## Results for films with (11-20) faces: electron affinity, minimum direct gap and ionisation energy

Calculated with AM05 in SIESTA 5.4.2, the electron affinity, minimum direct gap and ionisation energy of 18 films with (11-20) faces are collected in the table below. The crystal structures were relaxed beforehand with PBEsol.

```
crystal             crystal structure    film  electron affinity (eV)  minimum direct gap (eV)  ionisation energy (eV)
LuYO3(11-20)                 P6_3/mmc   5.5 Å                    1.28                      2.6                    3.89
ScInN2(11-20)                    P3m1   7.1 Å                    2.88                      1.6                    4.39
GeSn4Te4Se(11-20)                 R3m   4.3 Å                    3.68                      0.8                    4.45
GaCuTeS(11-20)                    R3m   7.9 Å                    3.88                      1.2                    4.69
In2AsN(11-20)                    P3m1   5.8 Å                    4.35                      0.7                    4.80
GaInSb2(11-20)                   P3m1   4.4 Å                    3.52                      1.4                    4.91
Al2GaIn2As5(11-20)                R3m   8.3 Å                    3.83                      1.4                    4.99
GaInSbAs(11-20)                  P3m1   4.3 Å                    3.54                      1.5                    5.06
AlGa2In2As5(11-20)                R3m   4.1 Å                    3.42                      1.9                    5.15
K5Br2Cl3(11-20)                  R-3m   6.8 Å                    0.75                      4.4                    5.16
Cd2Hg2Te3Se(11-20)               P3m1  11.3 Å                    4.12                      1.1                    5.20
NbCuO3(11-20)                    R-3c  10.3 Å                    4.56                      0.9                    5.47
ZnCdSe2(11-20)                    R3m   6.2 Å                    3.72                      2.0                    5.68
ZnHgS2(11-20)                    P3m1   7.9 Å                    4.04                      1.9                    5.89
InGaZnO4(11-20)                   R3m   6.6 Å                    4.50                      1.8                    6.22
InAgGe2O6(11-20)                  R-3   7.8 Å                    5.24                      1.1                    6.28
Li2TaNbO6(11-20)                  R-3   7.7 Å                    4.10                      2.7                    6.79
CdAs2O6(11-20)                  P-31m   9.8 Å                    6.01                      1.5                    7.45
```

In most pairs, the crystal with the higher ionisation energy also has the larger electron affinity. Compare K5Br2Cl3(11-20) with GeSn4Te4Se(11-20): the ionisation energy is 5.16 eV against 4.45 eV, while the electron affinity is 0.75 eV against 3.68 eV, so K5Br2Cl3(11-20) has the smaller electron affinity despite the higher ionisation energy. CdAs2O6(11-20) has the highest ionisation energy, 7.45 eV, while LuYO3(11-20) has the lowest, 3.89 eV.